## A table of calculated formation energy and elastic constant C33 for crystals of three elements

Using Quantum ESPRESSO and LDA, we determined the formation energy and elastic constant C33 of 8 crystals of three elements. The table summarizes these results.

```
crystal	structure	formation energy (eV/atom)	C33 (GPa)
In2AsP	I-42d	-0.207	91.8
ScAlN2	P4/mmm	-1.790	424.8
Ag3AuS2	R32	-0.036	92.5
ZnHg2Te3	I-4m2	-0.185	64.0
Y3InN4	R-3m	-1.584	331.2
B2PN	P-6m2	0.061	33.4
ScIn3Te4	I-42m	-0.454	70.9
BeHgS2	R3m	-0.581	183.0
```

A higher elastic constant C33 was, as a rule, accompanied by a lower formation energy. The tendency did not hold for Ag3AuS2 compared with ScIn3Te4: with a higher elastic constant C33 (92.5 GPa against 70.9 GPa), Ag3AuS2 had a higher formation energy, -0.036 eV/atom against -0.454 eV/atom. The extremes of the elastic constant C33 were 424.8 GPa for ScAlN2 and 33.4 GPa for B2PN. The mean elastic constant C33 was 263.1 GPa among the 3 crystals that contain nitrogen and 100.4 GPa among the others.